### Crystals of space group P-43m, with calculated transverse speed of sound and volume per atom

For 15 crystals of space group P-43m, the transverse speed of sound and volume per atom were calculated with PET-MAD-S 1.6 in UPET and collected in the table below.

| crystal | transverse speed of sound (km/s) | volume per atom (Å³) |
|---|---|---|
| CuAg3Br4 | 0.8 | 28.23 |
| Sr4H7F | 3.2 | 16.43 |
| B4SbAs3 | 4.4 | 14.79 |
| Mg4CuAu3Sn4 | 2.1 | 21.63 |
| SiSn7 | 1.9 | 33.33 |
| Sn5C3 | 2.5 | 20.18 |
| Si4Ge3C | 4.1 | 17.98 |
| Mg4SnN4 | 4.8 | 12.99 |
| Na3Ag5Se4 | 1.4 | 22.83 |
| Ga4SbP3 | 3.1 | 22.23 |
| Zr4PdPt3Ge4 | 2.3 | 19.58 |
| Ga4AsN3 | 3.7 | 13.86 |
| In4SbP3 | 2.3 | 27.83 |
| Al4SbP3 | 3.7 | 22.59 |
| Ti4GeC3 | 2.2 | 15.23 |

Of the crystals listed, Mg4SnN4 had the highest transverse speed of sound, 4.8 km/s, and CuAg3Br4 had the lowest transverse speed of sound, 0.8 km/s. A larger volume per atom mostly went together with a lower transverse speed of sound. Not every crystal followed this tendency. Al4SbP3, with a volume per atom of 22.59 Å³, had a larger volume per atom than Ti4GeC3 (15.23 Å³), yet its transverse speed of sound of 3.7 km/s was higher than the 2.2 km/s of Ti4GeC3.